Table of Poisson's ratio, volume per atom and transverse speed of sound for crystals of two elements

I calculated the Poisson's ratio, volume per atom and transverse speed of sound of 9 crystals of two elements with PET-OMat-S+D3(BJ), using UPET 0.3.1, and the values are collected in the table below.

| crystal | structure | Poisson's ratio | volume per atom (Å³) | transverse speed of sound (km/s) |
|---|---|---|---|---|
| TiO2 | Fd-3m | 0.42 | 24.62 | 3.04 |
| MgS | wurtzite | 0.37 | 22.23 | 2.79 |
| BaSe3 | Cmcm | 0.34 | 33.04 | 1.26 |
| ZrO2 | P4_2/nmc | 0.32 | 11.31 | 3.52 |
| BaCl2 | P-62m | 0.32 | 29.27 | 1.96 |
| ZnSe | wurtzite | 0.31 | 22.68 | 2.27 |
| BaSe3 | P4/mbm | 0.28 | 26.84 | 1.99 |
| TeSe11 | C2 | 0.26 | 25.74 | 1.66 |
| BN | zinc blende | 0.14 | 5.85 | 10.18 |

There is a loose tendency for crystals with a larger volume per atom to have a lower transverse speed of sound. An exception I noticed is TiO2: its volume per atom of 24.62 Å³ is above the 22.23 Å³ of MgS, but its transverse speed of sound, 3.04 km/s, is higher than the 2.79 km/s I get for MgS. I get the highest transverse speed of sound for BN (10.18 km/s) and the lowest transverse speed of sound for BaSe3 (Cmcm) (1.26 km/s). I averaged the transverse speed of sound separately: 1.79 km/s for the 4 crystals that contain selenium, and 4.30 km/s for the rest.